Computed minimum direct gaps in crystals that contain fluorine

We calculated the minimum direct gaps of 10 crystals that contain fluorine with LAK in VASP and give the results in the table. These values rest on structures relaxed earlier with PBEsol. Mean atomic masses are given for comparison. They follow from the formula and are not an output of the calculations.

```
crystal	mean atomic mass (u)	minimum direct gap (eV)
Ag5Br4F (I4/mmm)	88	1.8
ScZn2Te3F (P-6m2)	83	1.0
BaCaI2F2 (R3m)	78	3.8
Cs2HgF4 (I4/mmm)	77	4.1
Ag5Cl4F (I4/mmm)	70	1.8
CsHClF (Ima2)	47	5.6
InF3 (R-3c)	43	5.3
KAgF4 (I4/mcm)	37	2.4
KBrF4 (I4/mcm)	32	3.9
RbNaMgF4 (P4/mmm)	30	5.7
```

The largest minimum direct gap in the set belongs to RbNaMgF4 at 5.7 eV, the smallest to ScZn2Te3F at 1.0 eV. Sorting by minimum direct gap roughly sorts by mean atomic mass as well, but in the opposite direction. Cs2HgF4 and KAgF4 go the other way. Although the minimum direct gap of Cs2HgF4 is larger (4.1 eV versus 2.4 eV), its mean atomic mass of 77 u is higher than the 37 u found for KAgF4. Split by whether they contain silver, the crystals give mean minimum direct gaps of 2.0 eV (the 3 that do) and 4.2 eV (the rest).